**Comparing crystals of space group Pmm2 by lattice parameter a and density**

Below are 6 crystals of space group Pmm2 with their lattice parameter a and density, as calculated in SIESTA 5.4.2 with PBEsol+D3(BJ). The mean atomic mass is not a calculated result. It follows directly from the formula. A word of caution: some of these crystals exist only on paper, and calculations of this kind can't tell us which ones can be made.

| crystal | a (Å) | density (g/cm³) | mean atomic mass (u) |
|---|---|---|---|
| Cd3HgSe2S2 | 4.20 | 6.1 | 95.0 |
| In4BiSbP2 | 4.38 | 5.9 | 106.5 |
| Zn3HgSe2S2 | 3.92 | 5.8 | 77.3 |
| GaInSbAs | 4.27 | 5.6 | 95.3 |
| GaInAsP | 4.05 | 5.1 | 72.6 |
| AlInSbP | 4.18 | 4.6 | 73.6 |

The highest density in the table belongs to Cd3HgSe2S2 (6.1 g/cm³), the lowest density to AlInSbP (4.6 g/cm³). On the whole, the mean atomic mass and the density go up together: a higher mean atomic mass tends to come with a higher density.

In4BiSbP2 and Cd3HgSe2S2 go the other way. Although the mean atomic mass of In4BiSbP2 (106.5 u) is higher than that of Cd3HgSe2S2 (95.0 u), the density of In4BiSbP2 (5.9 g/cm³) is lower than that of Cd3HgSe2S2 (6.1 g/cm³). Density in g/cm³ is 1.6605 times the mean atomic mass in u divided by the volume per atom in Å³. If we split the table, the 3 crystals that contain phosphorus average 5.2 g/cm³ in density, and the remaining ones 5.8 g/cm³.